# Work function and density of states near the Fermi level of films that contain carbon

The table lists the work function and density of states near the Fermi level of 6 films that contain carbon. All values were calculated with PBE in CP2K. Structure relaxation was done separately, with PBEsol.

| crystal | crystal structure | film | work function (eV) | DOS within 0.2 eV of the Fermi level (states/eV per atom) |
|---|---|---|---|---|
| Hf2TiMoC4(010) | C2/m | 7.9 Å | 3.6 | 0.3 |
| ScTaC2(11-20) | R-3m | 9.5 Å | 3.7 | 0.3 |
| Ti2CN(001) | Pmmn | 12.0 Å | 3.8 | 0.3 |
| Hf4TiC5(100) | C2/m | 13.9 Å | 3.7 | 0.3 |
| ZrHfC2(010) | Pmmn | 9.3 Å | 4.0 | 0.1 |
| MoC(110) | zinc blende | 6.6 Å | 5.1 | 0.6 |

No crystal in the table has a work function above that of MoC(110), which is 5.1 eV. No crystal has one below that of Hf2TiMoC4(010), which is 3.6 eV. Sort the crystals by work function. The density of states near the Fermi level then follows no clear trend. Group the crystals by whether they contain titanium. There are 3 that do, with a mean work function of 3.7 eV. The others have a mean work function of 4.3 eV.